For 13 crystals that contain nitrogen, we calculated the band gaps with LDA, using SIESTA 5.4.2, and collect the results in the following table. We did not relax the structures again. They had already been relaxed with PBE. No calculation is needed for the mean atomic mass, which follows from the formula. Band gaps calculated with LDA are usually smaller than measured ones.

\begin{tabular}{lrr}
\hline
crystal & mean atomic mass (u) & band gap (eV) \\
\hline
Ti2CrN3 (I4/mmm) & 31.6 & 0.000 \\
Si5GeN8 (I-4) & 23.2 & 3.341 \\
Si3GeN4O2 (P1) & 24.5 & 4.057 \\
Al3InN4 (Cm) & 31.5 & 2.330 \\
ZrTiN2 (R-3m) & 41.8 & 0.000 \\
Hf4CN3 (Pmmm) & 96.0 & 0.000 \\
Sc2AlN3 (P-3m1) & 26.5 & 0.294 \\
CaCN2 (R-3m) & 20.0 & 3.369 \\
ScAlInN3 (Imm2) & 38.1 & 1.710 \\
Sc3Ga2N5 (R-3m) & 34.4 & 0.442 \\
Al2GaInN4 (Cm) & 36.8 & 1.923 \\
Sc2AlInN4 (C2/m) & 36.0 & 1.495 \\
ZrTiN (Cmmm) & 51.0 & 0.000 \\
\hline
\end{tabular}

For the 3 crystals that contain titanium, the mean band gap comes to 0.000 eV. The other crystals give a mean of 1.896 eV. Looking down the table, one sees that the mean atomic mass mostly runs opposite to the band gap: crystals with a larger band gap usually have a lower mean atomic mass. The trend does not hold for ScAlInN3 and Ti2CrN3. Although ScAlInN3 has the larger band gap of the two (1.710 eV against 0.000 eV), its mean atomic mass is higher than that of Ti2CrN3 (38.1 u against 31.6 u).